## Maximum shift of a host atom, defect formation energy and outward shift of the neighbours across point defects in crystals that contain indium

The table below lists the maximum shift of a host atom, defect formation energy and outward shift of the neighbours of 13 point defects in crystals that contain indium, all calculated with PET-MAD-S 1.6 in UPET.

```
crystal      crystal structure                                                defect  max. shift of a host atom (Å)  defect formation energy (eV)  mean outward shift of neighbours (Å)
In2CdSe4                 P-42m                   In-on-Cd antisite, cell of 28 atoms                           0.04                           0.0                                   0.0
GaIn2As2N                 P3m1                   In-on-Ga antisite, cell of 24 atoms                           0.15                           0.7                                   0.1
Mg5In                    P-62m  Mg vacancy (next to 3 In and 9 Mg), cell of 35 atoms                           0.07                           0.6                                   0.0
In3AsN2                 P6_3mc             N vacancy (site 2 of 2), cell of 35 atoms                           0.18                           1.3                                   0.0
Al2GaInSe6                  Pm            Se vacancy (site 5 of 6), cell of 29 atoms                           0.86                           4.0                                   0.0
Ga6InSb5As2                R3m     As-on-Sb antisite (site 2 of 5), cell of 42 atoms                           0.14                          −0.3                                  −0.1
In2Pd3PCl                  R3m                   In-on-Cl antisite, cell of 28 atoms                           0.18                           1.3                                  −0.1
Al2Ga3InN6                P3m1     In-on-Ga antisite (site 2 of 3), cell of 36 atoms                           0.16                           1.4                                   0.2
AlIn7Sb2As6                 Pm            As vacancy (site 6 of 6), cell of 31 atoms                           0.75                           2.6                                   0.0
In2Ag3Au3                 Pmm2                          In vacancy, cell of 31 atoms                           0.21                           0.3                                  −0.1
In6As5P                   P3m1      P-on-As antisite (site 2 of 5), cell of 36 atoms                           0.06                           0.0                                  −0.1
Li2InPd                  F-43m                   Li-on-Pd antisite, cell of 32 atoms                           0.08                           1.0                                   0.1
AlIn2SbP2                P-3m1                          In vacancy, cell of 23 atoms                           0.42                           0.9                                   0.1
```

The maximum shift of a host atom runs from 0.04 Å for the In-on-Cd antisite in In2CdSe4 up to 0.86 Å for the Se vacancy in Al2GaInSe6. On the whole, maximum shift of a host atom goes up with defect formation energy: where the defect formation energy is higher, the maximum shift of a host atom tends to be larger too. Compare the In-on-Ga antisite in Al2Ga3InN6 and the In vacancy in AlIn2SbP2: the In-on-Ga antisite in Al2Ga3InN6 has a defect formation energy of 1.4 eV and the In vacancy in AlIn2SbP2 one of 0.9 eV, so the In-on-Ga antisite in Al2Ga3InN6 has the higher defect formation energy. Its maximum shift of a host atom is smaller, though: 0.16 Å for the In-on-Ga antisite in Al2Ga3InN6, 0.42 Å for the In vacancy in AlIn2SbP2. The same thing happens with the Li-on-Pd antisite in Li2InPd and the In vacancy in In2Ag3Au3. With 1.0 eV, the Li-on-Pd antisite in Li2InPd has the higher defect formation energy (against 0.3 eV for the In vacancy in In2Ag3Au3), but its maximum shift of a host atom is smaller: 0.08 Å against 0.21 Å. The defects are neutral, and their energies refer to atoms exchanged with the pure elements.